**Computed electron affinity and band gap for films that contain chlorine**

For 7 films that contain chlorine, the table gives the electron affinity and band gap. These are calculated values, obtained with PBE in CP2K 2026.2. Before these calculations, all structures had been relaxed with LDA.

| crystal | crystal structure | film | electron affinity (eV) | band gap (eV) |
|---|---|---|---|---|
| Li5Br2Cl3(11-20) | R-3m | 3.6 Å | 1.95 | 4.876 |
| Cs2TiIBrCl4(100) | I4mm | 14.8 Å | 4.85 | 1.304 |
| CsLiGeCl6(111) | – | 11 Å, Li at the surface | 5.77 | 1.940 |
| Cs2GeCl6(111) | – | 11 Å, Cs at the surface | 4.23 | 2.298 |
| CaMoS2Cl(100) | I-4m2 | 7.6 Å | 4.87 | 0.246 |
| CsAgGeCl6(111) | – | 11 Å, Ag at the surface | 5.69 | 1.595 |
| CsCuGeCl6(111) | – | 11 Å, Cu at the surface | 6.59 | 0.157 |

In this table, CsCuGeCl6(111) has the largest electron affinity, at 6.59 eV, and Li5Br2Cl3(11-20) the smallest, at 1.95 eV. In general, crystals with a larger band gap have a smaller electron affinity, although the relation is only approximate. One exception is CsLiGeCl6(111), with a band gap of 1.940 eV and an electron affinity of 5.77 eV, compared with Cs2TiIBrCl4(100), with a band gap of 1.304 eV and an electron affinity of 4.85 eV. Its band gap is larger, but its electron affinity is larger. The mean electron affinity is 5.57 eV for the 4 crystals that contain germanium and 3.89 eV for all others.